A table of maximum shift of a host atom, maximum atomic spin moment and outward shift of the neighbours for point defects in crystals that contain oxygen

For each of 8 point defects in crystals that contain oxygen, the table shows the maximum shift of a host atom, maximum atomic spin moment and outward shift of the neighbours. These are calculated values (PBE, VASP).

| crystal | crystal structure | defect | max. shift of a host atom (Å) | max. spin moment of an atom (μB) | mean outward shift of neighbours (Å) |
|---|---|---|---|---|---|
| SrZrNb2O8 | C2 | Zr-on-Nb antisite (site 1 of 2), cell of 24 atoms | 0.2 | 0.136 | 0.1 |
| BaTiO3 | R3m | Ba vacancy, −1.6% biaxial strain in the (0001) plane, cell of 34 atoms | 0.1 | 0.114 | 0.0 |
| Al2O3 | R-3 | Al vacancy (site 3 of 3), cell of 39 atoms | 0.2 | 0.436 | 0.1 |
| TaNbO5 | P2_1/m | Ta vacancy, cell of 27 atoms | 0.9 | 0.835 | 0.2 |
| MgZnO2 | Pmc2_1 | Mg vacancy, cell of 31 atoms | 0.4 | 0.280 | 0.3 |
| CrO2 | P4_2/mnm | O vacancy, cell of 23 atoms | 0.3 | 2.373 | 0.2 |
| CoPtO2 | R-3m | Pt vacancy, cell of 27 atoms | 0.1 | 0.005 | 0.1 |
| LuGaFeO4 | R3m | Ga-on-Lu antisite, cell of 28 atoms | 0.2 | 3.594 | -0.1 |

As a rule, a larger outward shift of the neighbours comes with a larger maximum shift of a host atom here, with some exceptions. The Pt vacancy in CoPtO2 and the Ga-on-Lu antisite in LuGaFeO4 run the other way. The outward shift of the neighbours of the Pt vacancy in CoPtO2, at 0.1 Å, is larger than the -0.1 Å of the Ga-on-Lu antisite in LuGaFeO4, yet the maximum shift of a host atom of the Pt vacancy in CoPtO2 is smaller, at 0.1 Å against 0.2 Å.